### On the ionisation energy and minimum direct gap of single layers

The 17 single layers in the following table are characterised by their ionisation energy and minimum direct gap, each value being the result of a calculation with PBE0@PBE in GPAW. All structures had first been relaxed with PBE, and the present calculations were carried out on these relaxed structures.

| crystal | ionisation energy (eV) | minimum direct gap (eV) |
|---|---|---|
| CaBr2 | 8.89 | 7.279 |
| CdBr2 | 8.54 | 5.089 |
| PbBr2 | 8.04 | 4.801 |
| CdI2 | 7.44 | 4.312 |
| ZrHfS4 | 7.33 | 2.885 |
| Bi2S3 | 7.21 | 2.658 |
| BN | 7.02 | 6.849 |
| AgBP2S6 | 6.83 | 3.035 |
| AuCl | 6.79 | 4.040 |
| GeI2 | 6.78 | 3.980 |
| GaN | 6.59 | 4.474 |
| As2S3 | 6.39 | 2.573 |
| GaTe | 6.02 | 2.970 |
| As2Se3 | 5.89 | 1.948 |
| WSe2 | 5.64 | 2.675 |
| As2Te3 | 5.38 | 1.750 |
| WMoTe4 | 5.28 | 2.207 |

Of the crystals listed, CaBr2 has the highest ionisation energy, 8.89 eV, and WMoTe4 the lowest, at 5.28 eV. The minimum direct gap and the ionisation energy tend to go together: where the minimum direct gap is larger, the ionisation energy is mostly higher as well.

Compare GaN and ZrHfS4. Although the minimum direct gap of GaN is larger (4.474 eV against 2.885 eV), its ionisation energy (6.59 eV) is lower than the 7.33 eV of ZrHfS4. The tendency is broken as well by GeI2 and Bi2S3. Of the two, GeI2 has the larger minimum direct gap (3.980 eV against 2.658 eV), whereas its ionisation energy is lower: 6.78 eV for GeI2 and 7.21 eV for Bi2S3. Grouping the crystals shows a mean ionisation energy of 8.49 eV for the 3 that contain bromine, set against 6.47 eV for all the others.